So far, 11 films with (100) faces that contain sulfur have been calculated with PBEsol in GPAW, and their mean nearest-neighbour distance, surface energy and electron affinity are listed in the table.

```json
[
  {"crystal": "SrAgSF(100)", "crystal structure": "P4/nmm", "film": "8.1 Å", "mean nearest-neighbour distance (Å)": 2.43, "surface energy (J/m²)": 0.77, "electron affinity (eV)": 2.990},
  {"crystal": "LiGaSeS(100)", "crystal structure": "Pmn2_1", "film": "7.8 Å", "mean nearest-neighbour distance (Å)": 2.34, "surface energy (J/m²)": 0.32, "electron affinity (eV)": 3.828},
  {"crystal": "Cd2SeS(100)", "crystal structure": "Pmn2_1", "film": "4.2 Å", "mean nearest-neighbour distance (Å)": 2.48, "surface energy (J/m²)": 0.32, "electron affinity (eV)": 3.846},
  {"crystal": "NaBiS2(100)", "crystal structure": "Fdd2", "film": "9.9 Å", "mean nearest-neighbour distance (Å)": 2.68, "surface energy (J/m²)": 0.57, "electron affinity (eV)": 3.869},
  {"crystal": "Zn3SeS2(100)", "crystal structure": "Imm2", "film": "5.8 Å", "mean nearest-neighbour distance (Å)": 2.29, "surface energy (J/m²)": 0.52, "electron affinity (eV)": 3.718},
  {"crystal": "BPS4(100)", "crystal structure": "I-4", "film": "13.2 Å", "mean nearest-neighbour distance (Å)": 1.94, "surface energy (J/m²)": 0.59, "electron affinity (eV)": 3.423},
  {"crystal": "MgZn4S5(100)", "crystal structure": "I-4", "film": "17.1 Å", "mean nearest-neighbour distance (Å)": 2.28, "surface energy (J/m²)": 1.00, "electron affinity (eV)": 4.460},
  {"crystal": "BaSeS3(100)", "crystal structure": "P2_1/m", "film": "21.7 Å", "mean nearest-neighbour distance (Å)": 2.40, "surface energy (J/m²)": 0.32, "electron affinity (eV)": 3.769},
  {"crystal": "Sn2SeS(100)", "crystal structure": "Pmn2_1", "film": "8.2 Å", "mean nearest-neighbour distance (Å)": 2.62, "surface energy (J/m²)": 0.40, "electron affinity (eV)": 4.162},
  {"crystal": "KLiZnS2(100)", "crystal structure": "I-4m2", "film": "5.9 Å", "mean nearest-neighbour distance (Å)": 2.44, "surface energy (J/m²)": 0.71, "electron affinity (eV)": 3.143},
  {"crystal": "CuAgS(100)", "crystal structure": "Cmcm", "film": "5.9 Å", "mean nearest-neighbour distance (Å)": 2.26, "surface energy (J/m²)": 0.39, "electron affinity (eV)": 3.834}
]
```

The largest electron affinity in the table belongs to MgZn4S5(100), at 4.460 eV, and the smallest to SrAgSF(100), at 2.990 eV. In this table, electron affinity and mean nearest-neighbour distance show no clear relation to each other.